# Calculated maximum zone-centre phonon frequency without LO shift, Debye temperature and longitudinal speed of sound for crystals that contain indium

I ran SevenNet-l3i5 calculations in SevenNet on 9 crystals that contain indium to get their maximum zone-centre phonon frequency without LO shift, Debye temperature and longitudinal speed of sound. The table gives the results.

\begin{tabular}{lrrrr}
\hline
crystal & structure & max. phonon at Γ, no LO shift (cm⁻¹) & elastic Debye temperature (K) & longitudinal speed of sound (km/s) \\
\hline
Ga2In3Sb5 & C2 & 181 & 168.9 & 3.1 \\
Ga2InSb3 & Cmc2\_1 & 180 & 180.3 & 3.2 \\
In2Pb2O5 & Ima2 & 600 & 235.9 & 3.6 \\
In4SeS5 & C2 & 306 & 219.4 & 4.3 \\
GaIn2BiO6 & R3 & 565 & 365.1 & 5.3 \\
InN & zinc blende & 430 & 349.4 & 5.3 \\
AlInCu3O6 & R3m & 567 & 272.1 & 5.6 \\
Zn2GaIn3O8 & Cm & 660 & 406.7 & 5.8 \\
ScAlIn2O6 & R-3 & 645 & 552.4 & 6.7 \\
\hline
\end{tabular}

In this set the Debye temperature is lowest for Ga2In3Sb5 (168.9 K) and highest for ScAlIn2O6 (552.4 K). Where the longitudinal speed of sound is higher, the Debye temperature tends to be higher too, with some exceptions. An exception I find is AlInCu3O6, whose longitudinal speed of sound (5.6 km/s) is higher than that of GaIn2BiO6 (5.3 km/s) while its Debye temperature (272.1 K) is lower than that of GaIn2BiO6 (365.1 K). Mean Debye temperature: 366.4 K over the 5 crystals that contain oxygen, 229.5 K over the rest.